The table below lists the band gap, mean nearest-neighbour distance and density of 9 crystals that contain aluminium, all calculated with AM05 in SIESTA.

```
crystal	structure	band gap (eV)	mean nearest-neighbour distance (Å)	density (g/cm³)
La5AlO9	P3m1	2.364	2.31	6.4
AlGa2Sb3	Cm	0.156	2.67	5.0
AlInO3	R3m	2.037	1.95	5.7
Al2Au	antifluorite	0.000	2.60	7.7
AlNi	R-3m	0.000	2.49	5.8
AlB6Sb3N4	Cm	0.000	1.82	5.0
AlGa2InSbP3	Pm	0.000	2.44	4.3
Al2GaInO6	Cm	2.361	1.89	5.3
Y2AlGaN4	I-4	2.542	2.02	5.3
```

No crystal in the table exceeds Al2Au in density, which reaches 7.7 g/cm³ there, and none falls below AlGa2InSbP3, at 4.3 g/cm³. If we set the density against the mean nearest-neighbour distance, no clear pattern emerges for these crystals. Grouping by whether they contain antimony, we find a mean density of 4.8 g/cm³ for the 3 that do and 6.0 g/cm³ for those that do not.